The following table gives the ionisation energy and electron affinity for 16 films that contain tin. Every entry is the result of an r2SCAN calculation performed with VASP 6.6.1.

| crystal | crystal structure | film | ionisation energy (eV) | electron affinity (eV) |
|---|---|---|---|---|
| CdSn4Se5(100) | I4/m | 18.6 Å | 4.43 | 3.7 |
| SnPb4S5(010) | Immm | 5.8 Å | 4.43 | 2.6 |
| SnSb2Te2S2(10-11) | R-3m | 10.6 Å | 4.44 | 4.4 |
| SiSn(10-10) | wurtzite | 11.0 Å, H-capped | 4.59 | 3.6 |
| SnTe(110) | rock salt | 9.1 Å | 4.62 | 3.9 |
| Sn3TeSe2(11-20) | P-3m1 | 8.7 Å | 4.69 | 3.8 |
| BeSnSb2(110) | I-42d | 14.9 Å | 4.70 | 4.6 |
| Si2Sn(100) | I-4m2 | 6.1 Å, H-capped | 4.73 | 3.5 |
| Ge4SnTe4Se(11-20) | R3m | 4.2 Å | 4.97 | 4.0 |
| SiGeSn2(11-20) | P3m1 | 6.3 Å, H-capped | 5.13 | 3.3 |
| PbSnS2(010) | Amm2 | 8.1 Å | 5.40 | 4.0 |
| BeAg2SnSe4(100) | I-4 | 5.9 Å | 5.50 | 5.3 |
| Sr2HfSnO6(100) | I4/m | 5.7 Å | 5.63 | 2.1 |
| Sr2TiSnO6(100) | I4/m | 5.6 Å | 5.63 | 2.0 |
| HfSnO4(100) | C2/m | 10.5 Å | 6.19 | 3.8 |
| Rb2SnBr6(111) | Fm-3m | 6.1 Å | 6.69 | 4.5 |

Averaged over the 3 crystals that contain oxygen, the ionisation energy is 5.82 eV. For the remaining crystals the mean is 4.95 eV. I can see no clear relation between electron affinity and ionisation energy in this table.